Sulfur vacancies in crystals that contain sulfur and their calculated outward shift of the neighbours, maximum gap near the Fermi level and defect formation energy

I ran r2SCAN calculations in the unnamed code for 15 sulfur vacancies in crystals that contain sulfur, and the table gives the resulting outward shift of the neighbours, maximum gap near the Fermi level and defect formation energy.

| crystal | crystal structure | defect | mean outward shift of neighbours (Å) | max. gap near the Fermi level (eV) | defect formation energy (eV) |
|---|---|---|---|---|---|
| Zn3Cd4SeS6 | R3m | S vacancy (site 6 of 6), cell of 41 atoms | -0.3 | 1.3 | 2.897 |
| SiS2 | I-42d | S vacancy, cell of 23 atoms | -0.3 | 3.1 | 1.408 |
| Li3PS4 | I-42m | S vacancy, cell of 31 atoms | -0.3 | 2.6 | 1.925 |
| Zn4SeS3 | P3m1 | S vacancy (site 3 of 3), cell of 31 atoms | -0.2 | 1.5 | 4.226 |
| MgCdS2 | P3m1 | S vacancy (next to 1 Cd and 3 Mg), cell of 35 atoms | -0.2 | 2.3 | 4.040 |
| SrSnS3 | Pnma | S vacancy (next to 2 Sn), cell of 39 atoms | -0.2 | 1.1 | 1.876 |
| NbCu3Se3S | R3m | S vacancy, cell of 31 atoms | -0.1 | 1.4 | 4.249 |
| Na2Cu4S3 | C2/m | S vacancy (site 3 of 3), cell of 35 atoms | -0.1 | 0.5 | 2.904 |
| ZrSO | P4/nmm | S vacancy, cell of 47 atoms | 0.0 | 1.3 | 3.252 |
| KBiS2 | R-3m | S vacancy, cell of 27 atoms | 0.0 | 1.3 | 2.461 |
| W4S3O5 | – | S vacancy (site 1 of 2), sheet, cell of 35 atoms | 0.0 | 0.9 | 2.642 |
| Mg2SnS3 | Immm | S vacancy (site 1 of 2), cell of 29 atoms | 0.0 | 0.7 | 3.104 |
| CuIrGeS4 | Imma | S vacancy (next to 1 Cu, 1 Ge and 2 Ir), cell of 27 atoms | 0.1 | 0.7 | 3.300 |
| PtSn3SeS7 | R3m | S vacancy (site 3 of 3), cell of 23 atoms | 0.1 | 0.5 | 2.002 |
| Hf3SnSe2S6 | – | S vacancy (next to 2 Hf and 1 Sn), sheet, cell of 35 atoms | 0.2 | 0.7 | 1.742 |

Crystals with a larger outward shift of the neighbours tend to have a smaller maximum gap near the Fermi level, although the trend is not strict. Compare the S vacancy in Zn4SeS3 with the S vacancy in Zn3Cd4SeS6. The outward shift of the neighbours is -0.2 Å for the S vacancy in Zn4SeS3 and -0.3 Å for the S vacancy in Zn3Cd4SeS6, so it is larger for the S vacancy in Zn4SeS3, yet the maximum gap near the Fermi level of the S vacancy in Zn4SeS3, 1.5 eV, is larger than the 1.3 eV of the S vacancy in Zn3Cd4SeS6. The 4 crystals that contain tin have a mean maximum gap near the Fermi level of 0.8 eV, against 1.5 eV for the others.